The following 9 crystals that contain germanium are shown with Poisson's ratio and density. The calculations used MACE-MPA-0 and were run in MACE.

```
crystal      structure  Poisson's ratio  density (g/cm³)
NbWGe4          P4/mmm            0.221            9.822
Ta12Ga3Ge         Fm-3            0.254           15.276
Ge3Sn3N8          Imm2            0.282            6.866
WGeSn             C2/m            0.289           12.064
ZrTaGe2         P4/mmm            0.300            9.167
Si3Ge4Sn3           Cm            0.314            4.737
HfSi3Ge2C2          Cm            0.322            6.005
Si4Ge3Pb4C5         Pm            0.333            6.891
HfGeO4            C2/m            0.406            6.674
```

In general, the higher the Poisson's ratio, the lower the density. One exception is ZrTaGe2 against Ge3Sn3N8. ZrTaGe2 has the higher Poisson's ratio (0.300 against 0.282), but its density is higher: 9.167 g/cm³ against 6.866 g/cm³. Si4Ge3Pb4C5 and Si3Ge4Sn3 likewise do not follow the tendency. With 0.333, the Poisson's ratio of Si4Ge3Pb4C5 is higher than the 0.314 of Si3Ge4Sn3. Its density of 6.891 g/cm³ is nonetheless higher than 4.737 g/cm³. Of these crystals, Ta12Ga3Ge has the highest density, at 15.276 g/cm³. Si3Ge4Sn3 has the lowest density, at 4.737 g/cm³. Averaged over the 3 crystals that contain silicon, the density is 5.878 g/cm³. For the others it is 9.978 g/cm³.